# On the maximum zone-centre phonon frequency without LO shift, minimum optical phonon frequency, Fermi velocity and volume per atom of crystals of space group I4/mmm that contain silver

The table below lists the maximum zone-centre phonon frequency without LO shift, minimum optical phonon frequency, Fermi velocity and volume per atom of 8 crystals of space group I4/mmm that contain silver, as they were calculated with PBEsol in VASP.

| crystal | max. phonon at Γ, no LO shift (cm⁻¹) | min. optical phonon at Γ (cm⁻¹) | mean Fermi velocity (×10⁵ m/s) | volume per atom (Å³) |
|---|---|---|---|---|
| Co2Ag | 265 | 125 | 3.590 | 12.58 |
| NiAg2 | 218 | 110 | 4.640 | 14.48 |
| CoAg2 | 212 | 100 | 2.928 | 14.66 |
| Ag3Pd | 193 | 127 | 9.853 | 16.03 |
| CdAg2 | 138 | 126 | 13.588 | 17.65 |
| Zr2Ag | 199 | 119 | 4.157 | 20.58 |
| AgSn3 | 125 | 44 | 10.212 | 23.89 |
| AgTe2Se | 140 | 24 | 7.846 | 24.87 |

The largest volume per atom in the table was that of AgTe2Se, 24.87 Å³, and the smallest was that of Co2Ag, 12.58 Å³. The maximum zone-centre phonon frequency without LO shift and the volume per atom largely ran against each other: a higher maximum zone-centre phonon frequency without LO shift usually came with a smaller volume per atom. This did not hold for Zr2Ag and Ag3Pd. The maximum zone-centre phonon frequency without LO shift of Zr2Ag was higher (199 cm⁻¹ against 193 cm⁻¹), while its volume per atom was larger (20.58 Å³ against 16.03 Å³). Although CdAg2 and AgTe2Se hardly differed in maximum zone-centre phonon frequency without LO shift (138 cm⁻¹ against 140 cm⁻¹), they differed clearly in volume per atom, which was 17.65 Å³ for CdAg2 and 24.87 Å³ for AgTe2Se.